Minimum direct gap, electron affinity and ionisation energy calculated for sheets that contain selenium

Using Quantum ESPRESSO with PBE, we computed the minimum direct gap, electron affinity and ionisation energy of 6 sheets that contain selenium, and the table reports the results. Relaxation of the crystal structures had been carried out earlier, with PBE+D3(BJ).

```
crystal        form  minimum direct gap (eV)  electron affinity (eV)  ionisation energy (eV)
ZrTeSe     2 layers                     0.57                    5.21                   5.479
BiSbTeSe2  3 layers                     0.49                    4.74                   5.222
PtSe2      2 layers                     0.79                    4.57                   4.800
Bi2TeSe2   2 layers                     0.73                    4.79                   5.506
MoSeS      2 layers                     1.62                    4.59                   5.795
WSe2       2 layers                     1.63                    3.69                   4.948
```

- The minimum direct gap ranges from 0.49 eV for BiSbTeSe2 to 1.63 eV for WSe2.
- As a rule, though not without exceptions, the crystals with the larger minimum direct gaps show the smaller electron affinities.
- Compared with BiSbTeSe2, ZrTeSe has a larger minimum direct gap (0.57 eV versus 0.49 eV) but an electron affinity that is larger (5.21 eV versus 4.74 eV), contrary to the general tendency.
- The 3 crystals that contain tellurium have a mean minimum direct gap of 0.60 eV, the others one of 1.35 eV.